# Density of states near the Fermi level and Fermi velocity for a set of crystals of three elements

The data set covers 10 crystals of three elements. For each of them the table gives the density of states near the Fermi level and Fermi velocity, calculated with LAK in VASP. The geometries were relaxed with r2SCAN in a separate step before I ran these calculations.

| crystal | DOS within 0.2 eV of the Fermi level (states/eV per atom) | mean Fermi velocity (×10⁵ m/s) |
|---|---|---|
| InAuTe2 (R3m) | 0.196 | 4.146 |
| Zr2CN (R-3m) | 0.236 | 8.626 |
| In2TeO (R-3m) | 0.279 | 5.167 |
| ScTiN2 (R-3m) | 0.315 | 5.909 |
| ZrTiN2 (R-3m) | 0.392 | 6.776 |
| NbSiC2 (R3m) | 0.435 | 3.419 |
| ZrTaC2 (R-3m) | 0.258 | 8.059 |
| CoPtMo2 (P3m1) | 0.788 | 3.969 |
| GaInBi2 (P4/mmm) | 0.485 | 10.153 |
| ZrTiSi2 (Pmmm) | 0.444 | 5.080 |

The density of states near the Fermi level and the Fermi velocity appear unrelated in this set of crystals.